**Films with (11-20) faces that contain silicon: surface energy, work function and mean nearest-neighbour distance**

For a first look at films with (11-20) faces that contain silicon, the table shows the surface energy, work function and mean nearest-neighbour distance of 7 of them, as calculated with r2SCAN in VASP 6.6.1.

<table>
<tr><th>crystal</th><th>crystal structure</th><th>film</th><th>surface energy (J/m²)</th><th>work function (eV)</th><th>mean nearest-neighbour distance (Å)</th></tr>
<tr><td>BaAlSi(11-20)</td><td>P-6m2</td><td>8.6 Å</td><td>0.876</td><td>3.237</td><td>2.798</td></tr>
<tr><td>ScAuSi(11-20)</td><td>P-6m2</td><td>6.3 Å</td><td>1.560</td><td>4.440</td><td>2.593</td></tr>
<tr><td>TiTaSi2(11-20)</td><td>R-3m</td><td>3.6 Å</td><td>1.855</td><td>4.445</td><td>2.440</td></tr>
<tr><td>NiIrSi4(11-20)</td><td>R-3m</td><td>5.9 Å</td><td>1.485</td><td>4.934</td><td>2.319</td></tr>
<tr><td>Si3C(11-20)</td><td>P3m1</td><td>6.8 Å</td><td>0.926</td><td>4.814</td><td>1.968</td></tr>
<tr><td>TaSiC2(11-20)</td><td>R3m</td><td>9.6 Å</td><td>1.932</td><td>3.989</td><td>1.905</td></tr>
<tr><td>MoSiC2(11-20)</td><td>R3m</td><td>4.6 Å</td><td>1.948</td><td>4.730</td><td>1.873</td></tr>
</table>

The largest mean nearest-neighbour distance belongs to BaAlSi(11-20) (2.798 Å), and the smallest to MoSiC2(11-20) (1.873 Å). As a general tendency, the surface energy is lower where the mean nearest-neighbour distance is larger. The trend is not followed by ScAuSi(11-20) and Si3C(11-20). The mean nearest-neighbour distance of ScAuSi(11-20) is larger (2.593 Å, against 1.968 Å for Si3C(11-20)), while the surface energy of ScAuSi(11-20), at 1.560 J/m², is higher than the 0.926 J/m² of Si3C(11-20).